Results for crystals of space group P4/nmm that contain sulfur, lattice parameter c, volume per atom, band gap and density

Below are the lattice parameter c, volume per atom, band gap and density for 7 crystals of space group P4/nmm that contain sulfur, calculated with PBEsol as implemented in CP2K 2026.2.

| crystal | c (Å) | volume per atom (Å³) | band gap (eV) | density (g/cm³) |
|---|---|---|---|---|
| WS3 | 5.8695 | 29.3 | 0.00 | 3.973 |
| RbLiS | 7.2267 | 23.2 | 2.78 | 2.975 |
| KLiS | 6.9112 | 21.1 | 3.09 | 2.054 |
| LaSF | 6.9338 | 18.7 | 1.21 | 5.617 |
| HfGeS | 7.8938 | 17.2 | 0.00 | 9.130 |
| ZrSiS | 8.0083 | 16.6 | 0.00 | 5.037 |
| LaCuSO | 8.3929 | 16.5 | 1.68 | 6.303 |

As a rough rule in this table, the volume per atom is smaller for crystals whose lattice parameter c is larger, although not every pair follows it. This does not hold for RbLiS and KLiS: the lattice parameter c of RbLiS is larger (7.2267 Å compared with 6.9112 Å), but its volume per atom is larger, 23.2 Å³ against 21.1 Å³.